For 10 crystals that contain gallium the table gives volume per atom and minimum direct gap. The numbers were calculated with rSCAN, run in VASP.

```
crystal,structure,volume per atom (Å³),minimum direct gap (eV)
GaAlN2,Pmc2_1,10.87,3.593
GaAlN2,P3m1,10.87,3.421
GaN,wurtzite,11.39,2.356
Al2GaAsP2,Imm2,21.17,1.956
Al3Ga3In2N8,Pm,11.99,1.504
GaInP2,P-4m2,22.84,1.339
Ga3AlAs4,P-43m,22.88,1.220
GaAs,zinc blende,22.71,0.919
GaAlSb2,R3m,29.24,0.620
Ga2InAs3,P3m1,24.68,0.237
```

GaAlN2 (Pmc2_1) has the largest minimum direct gap in the table, 3.593 eV, while Ga2InAs3 has the smallest, 0.237 eV. As the volume per atom goes up, the minimum direct gap mostly goes down. Take Al2GaAsP2 and Al3Ga3In2N8: the volume per atom is larger for Al2GaAsP2 (21.17 Å³ against 11.99 Å³), but the minimum direct gap is larger (1.956 eV against 1.504 eV). The 4 crystals that contain nitrogen have a mean minimum direct gap of 2.718 eV. For the others it is 1.048 eV.